## Calculated maximum atomic spin moment and mean nearest-neighbour distance of sheets that contain vanadium

The maximum atomic spin moment and mean nearest-neighbour distance of 8 sheets that contain vanadium in this table come from WC calculations in SIESTA.

| crystal | max. spin moment of an atom (μB) | mean nearest-neighbour distance (Å) |
|---|---|---|
| HfVSe2S2 | 1.16 | 2.465 |
| V2Br3Cl2F | 1.96 | 2.267 |
| VSe2 | 0.86 | 2.497 |
| V2Br3F3 | 1.99 | 2.183 |
| V2Br3Cl3 | 1.96 | 2.425 |
| TaVSe2S2 | 1.11 | 2.439 |
| V2Br3ClF2 | 1.97 | 2.221 |
| V2SnS6 | 1.02 | 2.411 |

The maximum atomic spin moment and the mean nearest-neighbour distance tend to move in opposite directions: a larger maximum atomic spin moment mostly comes with a smaller mean nearest-neighbour distance. Compare HfVSe2S2 and V2SnS6: the maximum atomic spin moment is larger for HfVSe2S2 (1.16 μB, against 1.02 μB), but the mean nearest-neighbour distance is larger (2.465 Å, against 2.411 Å).